### Computed distance to the site's neighbours and change in volume per atom of selected point defects in crystals that contain tin

Listed here are the distance to the site's neighbours and change in volume per atom of 11 point defects in crystals that contain tin, as obtained from PBEsol calculations run in Quantum ESPRESSO 7.5.

| crystal | crystal structure | defect | mean distance to neighbours (Å) | change in volume (%) |
|---|---|---|---|---|
| SrAlSnH | P3m1 | Si-doped, cell of 36 atoms | 2.49 | -1.6 |
| Si4GeSnC4 | R3m | 25% B | 2.02 | 4.8 |
| CaSiSnO5 | C2/c | Nb-doped, cell of 32 atoms | 1.85 | 4.5 |
| Si3Ge2Sn | P3m1 | 12.5% As | 2.50 | 0.1 |
| HfGe2SnO8 | I-4 | 12.5% F | 2.08 | 7.2 |
| BaSn2 | P-3m1 | 16.7% Cs | 3.57 | 2.8 |
| Ba3Hf2SnO9 | P-3m1 | N-doped, cell of 30 atoms | 2.14 | 0.7 |
| Ba2ZrSnO6 | P4/mmm | La-doped, cell of 40 atoms | 2.26 | 3.7 |
| GeSn5N8 | F-43m | 20% Sb | 2.09 | 2.4 |
| Ge5Sn3 | Pmc2_1 | 5% As | 2.61 | 0.5 |
| MgRuSn4 | I4/mcm | Fe-doped, cell of 24 atoms | 2.80 | -0.6 |

- The largest change in volume per atom in the table belongs to HfGe2SnO8 with 12.5% F, at 7.2 %. The smallest belongs to Si-doped SrAlSnH, at -1.6 %.
- On the whole, a larger change in volume per atom goes together with a smaller distance to the site's neighbours in this table.
- One exception is BaSn2 with 16.7% Cs. Its change in volume per atom is larger than that of Si-doped SrAlSnH (2.8 % against -1.6 %), and still its distance to the site's neighbours, at 3.57 Å, is larger than that of Si-doped SrAlSnH, at 2.49 Å.
- Likewise, HfGe2SnO8 with 12.5% F does not follow the tendency when set beside Nb-doped CaSiSnO5. Although HfGe2SnO8 with 12.5% F has a larger change in volume per atom than Nb-doped CaSiSnO5 (7.2 % and 4.5 %), its distance to the site's neighbours is larger, at 2.08 Å against 1.85 Å for Nb-doped CaSiSnO5.
- Averaged over the 4 crystals that contain oxygen, the change in volume per atom is 4.0 %. The remaining crystals give a mean of 1.2 %.